Here you find 16 films with (11-20) faces that contain indium, each with its work function and surface energy. These numbers come from PBE calculations run in VASP.

```
crystal,crystal structure,film,work function (eV),surface energy (J/m²)
Sc3InN4(11-20),R-3m,4.9 Å,3.97,2.502
TaInS2(11-20),P-6m2,10.0 Å,4.12,1.004
TiIn(11-20),WC type,7.7 Å,3.71,0.979
Al2In2CoAu(11-20),R-3m,6.3 Å,4.32,0.961
InNiCu(11-20),P3m1,4.2 Å,3.98,0.940
In4AuIr(11-20),R-3m,6.9 Å,4.27,0.727
ZnInNiSb(11-20),P3m1,4.2 Å,4.31,0.698
In4AuPt(11-20),R-3m,9.3 Å,4.30,0.663
InCuAgPd(11-20),P3m1,7.6 Å,4.29,0.630
Li3GaIn(11-20),R3m,4.6 Å,3.48,0.602
InPdSn(11-20),P3m1,6.8 Å,4.19,0.568
InAuSn(11-20),P3m1,3.7 Å,4.22,0.509
In3Ag5(11-20),P-3m1,7.8 Å,4.06,0.465
InAgSn(11-20),P3m1,5.1 Å,4.10,0.404
InPb(11-20),R-3m,7.0 Å,3.78,0.325
In2Bi(11-20),P6_3/mmc,11.0 Å,3.98,0.296
```

The largest work function in the table belongs to Al2In2CoAu(11-20), with 4.32 eV, and the smallest to Li3GaIn(11-20), with 3.48 eV. If you sort the crystals by work function, the surface energy does not rise or fall in any clear pattern. Among the entries, 4 crystals contain gold. Their work function averages 4.28 eV, and that of the other crystals 4.00 eV. Although Sc3InN4(11-20) and InNiCu(11-20) are close in work function, at 3.97 eV and 3.98 eV, their surface energy is quite different (2.502 J/m² and 0.940 J/m²).